Calculated surface energy and minimum direct gap for films with (010) faces

We calculate the surface energy and minimum direct gap of 7 films with (010) faces with PBEsol in the unnamed code and collect the values in the table below.

| crystal | crystal structure | film | surface energy (J/m²) | minimum direct gap (eV) |
|---|---|---|---|---|
| ZnCd2Hg2S5(010) | Cm | 4.1 Å | 0.290 | 1.8 |
| SrW2O6(010) | C2/m | 4.4 Å | 1.078 | 2.8 |
| Al2GaBSb2As2(010) | Cm | 10.0 Å | 0.629 | 0.8 |
| AlAuAsBr(010) | Cc | 13.7 Å | 0.315 | 1.8 |
| Hg3SeS2(010) | Cm | 12.6 Å | 0.202 | 0.3 |
| GeSnSb2Te5(010) | Cm | 12.2 Å | 0.225 | 0.5 |
| AlGa2In3As3P3(010) | Cm | 18.3 Å | 0.532 | 0.8 |

The minimum direct gap peaks at 2.8 eV for SrW2O6(010) and bottoms out at 0.3 eV for Hg3SeS2(010). In most pairs of crystals, the one with the larger minimum direct gap also has the higher surface energy. ZnCd2Hg2S5(010) breaks the pattern relative to Al2GaBSb2As2(010). Its minimum direct gap is larger (1.8 eV against 0.8 eV), and still its surface energy is lower (0.290 J/m² against 0.629 J/m²).